## Results for point defects in crystals that contain phosphorus: maximum gap near the Fermi level and maximum atomic spin moment

The table below contains 6 point defects in crystals that contain phosphorus, together with their maximum gap near the Fermi level and maximum atomic spin moment as calculated in VASP with PBE0. The crystal structures had been relaxed with r2SCAN before these calculations.

| crystal | crystal structure | defect | max. gap near the Fermi level (eV) | max. spin moment of an atom (μB) |
|---|---|---|---|---|
| Sr3P4 | Fdd2 | Si-doped, cell of 28 atoms | 1.4 | 0.13 |
| BPO4 | I-4 | Cd-doped, cell of 30 atoms | 6.9 | 0.10 |
| CsBa2PI2 | P-6m2 | Te-doped, cell of 24 atoms | 1.8 | 0.23 |
| In5SbAs3P | Cm | As vacancy (site 2 of 3), cell of 29 atoms | 0.7 | 0.06 |
| KSnP | P6_3mc | Sn vacancy, cell of 23 atoms | 0.5 | 0.27 |
| CsSbP2O8 | P-3 | 12.5% N | 2.6 | 0.62 |

Of all crystals listed, CsSbP2O8 with 12.5% N has the largest maximum atomic spin moment (0.62 μB), while the As vacancy in In5SbAs3P has the smallest (0.06 μB). In this set of crystals, the maximum atomic spin moment does not follow the maximum gap near the Fermi level in any recognizable way.